Crystals that contain sulfur, calculated volume per atom and band gap

For 15 crystals that contain sulfur, the volume per atom and band gap given below were calculated with PBE+D4, using CP2K. Values of the mean atomic mass were not calculated but follow from the composition stated in the formula.

<table>
<tr><th>crystal</th><th>structure</th><th>volume per atom (Å³)</th><th>mean atomic mass (u)</th><th>band gap (eV)</th></tr>
<tr><td>Cu2S</td><td>antifluorite</td><td>13.882</td><td>53.05</td><td>0.0</td></tr>
<tr><td>Mg5ZnS6</td><td>Cmmm</td><td>17.349</td><td>31.61</td><td>1.3</td></tr>
<tr><td>Cu2AuAsS4</td><td>P-42m</td><td>19.529</td><td>65.90</td><td>0.0</td></tr>
<tr><td>ZnS</td><td>R3m</td><td>19.553</td><td>48.72</td><td>2.1</td></tr>
<tr><td>Li3PSeS3</td><td>Cm</td><td>19.784</td><td>28.37</td><td>2.4</td></tr>
<tr><td>Zn2SeS</td><td>P-4m2</td><td>21.177</td><td>60.45</td><td>1.6</td></tr>
<tr><td>NaAg2PS4</td><td>P-42_1m</td><td>22.462</td><td>49.74</td><td>1.3</td></tr>
<tr><td>Zn2TeS</td><td>P-4m2</td><td>23.833</td><td>72.60</td><td>0.9</td></tr>
<tr><td>As2Te2S</td><td>R3m</td><td>24.181</td><td>87.42</td><td>0.4</td></tr>
<tr><td>Zn4Te2SeS</td><td>P-42m</td><td>24.754</td><td>78.47</td><td>0.9</td></tr>
<tr><td>Cd2SeS</td><td>P-4m2</td><td>27.243</td><td>83.96</td><td>0.7</td></tr>
<tr><td>CdS5</td><td>Pmn2_1</td><td>27.558</td><td>45.45</td><td>0.8</td></tr>
<tr><td>Hg2SeS</td><td>P-4m2</td><td>27.935</td><td>128.05</td><td>0.0</td></tr>
<tr><td>CdHgTeS</td><td>Pmm2</td><td>30.299</td><td>118.16</td><td>0.0</td></tr>
<tr><td>Cd5Te4S</td><td>R3m</td><td>32.903</td><td>110.45</td><td>0.3</td></tr>
</table>

The largest and smallest values of the volume per atom are those of Cd5Te4S (32.903 Å³) and Cu2S (13.882 Å³). The volume per atom and the mean atomic mass tend to increase together across the table.

CdS5 departs from this tendency: its volume per atom is larger than that of Cu2AuAsS4 (27.558 Å³ against 19.529 Å³), yet its mean atomic mass is lower (45.45 u against 65.90 u). The tendency is also not followed by Li3PSeS3 relative to Cu2S: with a larger volume per atom (19.784 Å³ as opposed to 13.882 Å³), Li3PSeS3 has a lower mean atomic mass (28.37 u as opposed to 53.05 u).

Whether each of these crystals can be prepared is not determined by such calculations. Some are known only as theoretical structures.